Listed below are the calculated lattice parameter b and maximum zone-centre phonon frequency without LO shift of 9 crystals of space group Pm that contain tin. All values come from GFN1-xTB calculations carried out in tblite.

| crystal | b (Å) | max. phonon at Γ, no LO shift (cm⁻¹) |
|---|---|---|
| Ge3Sn4Pb | 4.4187 | 257 |
| Si5Sn7 | 4.2101 | 447 |
| Si5Sn2Pb | 4.2037 | 478 |
| Si3Ge3Sn2 | 4.1367 | 407 |
| Si5GeSn2 | 4.1130 | 450 |
| Si3Sn | 4.0816 | 502 |
| Si2GeSn | 4.0748 | 490 |
| Si7Sn | 3.9888 | 467 |
| Si5Sn2C | 3.7334 | 653 |

As a general tendency, the maximum zone-centre phonon frequency without LO shift is lower where the lattice parameter b is larger. One exception concerns Si5Sn2Pb and Si5GeSn2. The lattice parameter b is larger for Si5Sn2Pb (4.2037 Å) than for Si5GeSn2 (4.1130 Å), while the maximum zone-centre phonon frequency without LO shift of Si5Sn2Pb, at 478 cm⁻¹, is higher than that of Si5GeSn2, at 450 cm⁻¹. The lattice parameter b ranges from 3.7334 Å for Si5Sn2C to 4.4187 Å for Ge3Sn4Pb.